# Comparison of point defects in crystals that contain sulfur by change in volume per atom and distance to the site's neighbours

Calculated values of change in volume per atom and distance to the site's neighbours for 9 point defects in crystals that contain sulfur are collected in the table. All calculations used PET-OMAD-S and were run in UPET.

| crystal | crystal structure | defect | change in volume (%) | mean distance to neighbours (Å) |
|---|---|---|---|---|
| Ga2CdS4 | spinel | 12.5% Sb | 1.096 | 2.5770 |
| Pb3Se2S | I4/mmm | As-doped, cell of 30 atoms | −0.576 | 2.9403 |
| AlAuS2 | P6_3/mmc | 12.5% Cd | 0.609 | 2.4383 |
| Zn2CdS3 | P3m1 | In-doped, cell of 36 atoms | 0.530 | 2.4738 |
| YS | rock salt | 6.25% Se | 0.825 | 2.8069 |
| BaZnSO | Cmcm | La-doped, cell of 32 atoms | −1.474 | 2.6441 |
| CuSbS2 | Pnma | Au-doped, cell of 32 atoms | 0.652 | 2.3501 |
| Cd8TeSe3S4 | Pm | Cl-doped, cell of 32 atoms | 0.922 | 2.8136 |
| V5S4 | I4/m | P-doped, cell of 27 atoms | 0.203 | 2.3925 |

Among these crystals, the distance to the site's neighbours is largest for As-doped Pb3Se2S (2.9403 Å) and smallest for Au-doped CuSbS2 (2.3501 Å). No consistent trend links the change in volume per atom to the distance to the site's neighbours here.